LDA calculations with VASP were performed for 7 crystals of space group R3c that contain oxygen, and the resulting maximum atomic spin moments are given in the table. The crystal structures were not relaxed in these calculations but taken from a prior relaxation with PBE. The mean atomic mass is not a calculated result but follows directly from the chemical formula.

| crystal | max. spin moment of an atom (μB) | mean atomic mass (u) |
|---|---|---|
| MgRuO3 | 0.00 | 35 |
| TiIrO3 | 0.00 | 58 |
| VRuO3 | 0.97 | 40 |
| TiVO3 | 1.21 | 29 |
| TiCrO3 | 2.17 | 30 |
| MnRuO3 | 3.11 | 41 |
| BiFeO3 | 3.54 | 63 |

For the crystals considered here, maximum atomic spin moment and mean atomic mass vary largely independently of each other.